Crystals that contain tellurium, with calculated net spin moments per atom

Calculations with PW91 in GPAW gave the net spin moments per atom of 7 crystals that contain tellurium, which are collected in the table. Structural relaxation had been carried out earlier with PBE, not with the method of these calculations. The mean atomic mass in the table is not a result of the calculations. It follows directly from the chemical formula.

| crystal | net moment per atom (μB) | mean atomic mass (u) |
|---|---|---|
| Ga2FeTe4 (P-42m) | 0.00 | 100.8 |
| Mn2TeSe (P-6m2) | 0.00 | 79.1 |
| Fe2TeSe (P-6m2) | 0.00 | 79.6 |
| CsCrP2Te7 (C2) | 0.27 | 103.6 |
| Cr2TeO6 (P4_2/mnm) | 0.64 | 36.4 |
| TlFe3Te3 (P6_3/m) | 0.88 | 107.8 |
| Mn2TeS (R3m) | 2.41 | 67.4 |

Within this set, the mean atomic mass gives no clear indication of the net spin moment per atom.